The following values of elastic constant C11 and lattice parameter a were obtained from PBE calculations in GPAW for 11 crystals of space group P3m1 that contain nitrogen. Unlike the other columns, the mean atomic mass is not calculated but taken from the formula.

| crystal | C11 (GPa) | mean atomic mass (u) | a (Å) |
|---|---|---|---|
| MgGeN2 | 237.0 | 31.2 | 3.2447 |
| YScGaN3 | 340.5 | 40.9 | 3.2621 |
| ScGaInN3 | 364.8 | 45.3 | 3.1987 |
| MgSnN2 | 206.7 | 42.8 | 3.4470 |
| AlBN2 | 407.8 | 16.5 | 2.8729 |
| YAlN2 | 199.3 | 36.0 | 3.4712 |
| InAlN2 | 253.1 | 42.5 | 3.3363 |
| AlIn3N4 | 219.4 | 53.4 | 3.4571 |
| ScAlN2 | 263.3 | 25.0 | 3.3441 |
| Al3P2N | 155.8 | 26.2 | 3.6390 |
| ScGaN2 | 253.0 | 35.7 | 3.4044 |

The elastic constant C11 ranges from 155.8 GPa for Al3P2N to 407.8 GPa for AlBN2. The table shows a tendency for the elastic constant C11 to be lower in crystals whose lattice parameter a is larger.

The tendency does not hold for every pair. For ScAlN2, the lattice parameter a is larger than for MgGeN2 (3.3441 Å and 3.2447 Å), but the elastic constant C11 is higher (263.3 GPa and 237.0 GPa). For MgGeN2 and YScGaN3, the lattice parameter a is nearly equal (3.2447 Å and 3.2621 Å), while the elastic constant C11 differs markedly (237.0 GPa and 340.5 GPa). For the 3 crystals that contain gallium, the elastic constant C11 averages 319.4 GPa. The other crystals average 242.8 GPa.